**Crystals of three elements: calculated band gaps**

This table gives band gaps for 6 crystals of three elements. The values are not measured. They were calculated with vdW-DF3-opt1, using Quantum ESPRESSO 7.5. The crystal structures were relaxed beforehand with a different method, HSE06+D3. Only the mean atomic mass does not come from the calculations. It is computed from the formula.

| crystal | structure | band gap (eV) | mean atomic mass (u) |
|---|---|---|---|
| H27C17S | P-1 | 2.65 | 5.85 |
| Zr3HfS8 | R-3m | 0.90 | 59.05 |
| H27SeC17 | P-1 | 2.59 | 6.90 |
| ZrHfS4 | P2/m | 0.93 | 66.33 |
| TeH27C17 | P-1 | 1.95 | 7.98 |
| ZrHf3S8 | R-3m | 0.98 | 73.60 |

The largest band gap in the table belongs to H27C17S (2.65 eV), and the smallest to Zr3HfS8 (0.90 eV). In general, the mean atomic mass is lower where the band gap is larger, although there are exceptions.

The tendency does not hold for ZrHf3S8 and Zr3HfS8. For ZrHf3S8, the band gap is 0.98 eV and the mean atomic mass is 73.60 u. For Zr3HfS8, they are 0.90 eV and 59.05 u. So ZrHf3S8 has the larger band gap but the higher mean atomic mass. Split the table in two groups. The 3 crystals that contain zirconium have a mean band gap of 0.94 eV, and all others have a mean of 2.40 eV.